**Calculated surface energy, density of states near the Fermi level, work function and mean nearest-neighbour distance of films with (10-10) faces**

Listed here are 14 films with (10-10) faces together with their surface energy, density of states near the Fermi level, work function and mean nearest-neighbour distance. All values were obtained from PBE calculations carried out in the unnamed code.

```
crystal,crystal structure,film,surface energy (J/m²),DOS within 0.2 eV of the Fermi level (states/eV per atom),work function (eV),mean nearest-neighbour distance (Å)
NbC(10-10),NiAs type,10.8 Å,2.50,0.5,3.543,2.196
Ti2O(10-10),CdI2 type,10.3 Å,2.61,1.2,3.598,2.079
HfN(10-10),NiAs type,10.9 Å,2.03,0.4,3.789,2.233
Ti3CN2(10-10),P-3m1,10.5 Å,2.95,0.4,3.850,2.020
InSn(10-10),NiAs type,15.9 Å,0.40,0.6,3.996,3.077
TaNb5N6(10-10),P-62m,8.9 Å,2.85,0.6,4.059,2.162
ZrTi2C3(10-10),P-3m1,5.5 Å,3.81,0.8,4.133,2.019
PtBi2(10-10),P31m,17.3 Å,0.66,0.5,4.136,2.778
Ta2NbC3(10-10),P-3m1,5.5 Å,3.24,0.4,4.277,2.047
AlNi(10-10),R-3m,5.5 Å,1.63,0.8,4.353,2.416
AlW2N(10-10),P6_3/mmc,12.3 Å,2.10,0.5,4.415,2.253
PtSb2(10-10),P-3m1,10.4 Å,0.62,0.5,4.433,2.654
PtSn3Te8(10-10),P-3m1,3.7 Å,0.20,0.2,4.555,2.851
NiPd5(10-10),P-3m1,9.6 Å,1.54,1.8,4.926,2.637
```

Of the crystals listed, ZrTi2C3(10-10) has the highest surface energy, at 3.81 J/m², and PtSn3Te8(10-10) has the lowest, at 0.20 J/m². There is a general tendency for the mean nearest-neighbour distance to be smaller when the surface energy is higher.

Compared with PtSn3Te8(10-10), InSn(10-10) has a higher surface energy (0.40 J/m² versus 0.20 J/m²) but a larger mean nearest-neighbour distance (3.077 Å versus 2.851 Å), contrary to the general pattern. The 3 crystals that contain platinum have a mean surface energy of 0.49 J/m², compared with 2.33 J/m² for the rest.